**Computed outward shift of the neighbours, defect formation energy and maximum gap near the Fermi level for point defects in crystals that contain arsenic**

For 7 point defects in crystals that contain arsenic, the following table gives the outward shift of the neighbours, defect formation energy and maximum gap near the Fermi level as calculated with r2SCAN in VASP.

| crystal | crystal structure | defect | mean outward shift of neighbours (Å) | defect formation energy (eV) | max. gap near the Fermi level (eV) |
|---|---|---|---|---|---|
| BAsO4 | I-4 | B-on-As antisite, cell of 30 atoms | −0.26 | 0.91 | 3.85 |
| Al4SbAs2P | Pmm2 | Sb vacancy, cell of 31 atoms | −0.25 | 3.22 | 0.40 |
| Ca2Mg4Bi3As | P3m1 | Mg-on-Ca antisite (6-fold site), cell of 30 atoms | −0.09 | 2.02 | 0.82 |
| B12AsP | R3m | B vacancy (site 3 of 4), cell of 55 atoms | 0.04 | 5.12 | 0.75 |
| Al2In4SbAs5 | Cm | Sb-on-As antisite (site 4 of 5), cell of 36 atoms | 0.13 | 0.65 | 0.56 |
| AlIn4As4P | Cm | In vacancy (site 1 of 4), cell of 29 atoms | −0.28 | 4.09 | 0.68 |
| Na6AsPS8 | P-4 | Na vacancy (site 3 of 4), cell of 31 atoms | 0.08 | 3.31 | 2.22 |

Sorting by outward shift of the neighbours leaves the defect formation energy scattered without a clear pattern. The 4 crystals that contain phosphorus have a mean defect formation energy of 3.94 eV. The others average 1.19 eV. All defects here are neutral. Their energies refer to atoms exchanged with the pure elements.